A look at elastic constant C44 and Debye temperature in crystals of space group P2_13

Here are 6 crystals of space group P2_13, each with its elastic constant C44 and Debye temperature. The numbers come from calculations with PBEsol, run in the unnamed code.

| crystal | C44 (GPa) | elastic Debye temperature (K) |
|---|---|---|
| CoSi | 131 | 653 |
| RuSi | 144 | 517 |
| RhSi | 102 | 478 |
| AuSnSb | 16 | 179 |
| OsPb | 24 | 160 |
| PtSbAs | 61 | 322 |

The elastic constant C44 is highest for RuSi (144 GPa) and lowest for AuSnSb (16 GPa). There is a clear tendency here. The elastic constant C44 is usually higher when the Debye temperature is higher.

Compare CoSi with RuSi. The Debye temperature is 653 K for CoSi and 517 K for RuSi. The elastic constant C44 is 131 GPa for CoSi and 144 GPa for RuSi. So CoSi has the higher Debye temperature but the lower elastic constant C44. The 3 crystals that contain silicon have a mean elastic constant C44 of 126 GPa. The others average 34 GPa.